**Computed lattice parameter c and density for crystals of space group P-4m2 that contain platinum**

The lattice parameter c and density in this table rest on calculations with LDA in VASP and cover 8 crystals of space group P-4m2 that contain platinum. The formula gives the mean atomic mass directly. It is not an outcome of the calculations.

```
crystal     mean atomic mass (u)  c (Å)  density (g/cm³)
Cu3PtAs2                    89.3   5.85             10.4
Co3Ni3Pt2                   92.9   7.12             13.6
MnCoNi3Pt3                 109.4   7.37             14.8
FeCoNi3Pt3                 109.5   7.34             15.0
CoNi3PdPt3                 115.8   7.35             15.4
FeNi3Pt4                   126.5   7.52             16.5
FePd3Pt4                   144.4   7.66             16.9
La2Pd3Pt3                  147.8   8.23             13.9
```

At 8.23 Å, the lattice parameter c of La2Pd3Pt3 is the largest in the table. The smallest lattice parameter c belongs to Cu3PtAs2, with 5.85 Å. The lattice parameter c and the mean atomic mass mostly rise together: a larger lattice parameter c usually comes with a higher mean atomic mass.

Compared with FeCoNi3Pt3, MnCoNi3Pt3 has a larger lattice parameter c (7.37 Å against 7.34 Å) and still a mean atomic mass that is lower (109.4 u against 109.5 u). The 3 crystals that contain palladium have a mean lattice parameter c of 7.75 Å, the others a mean of 7.04 Å.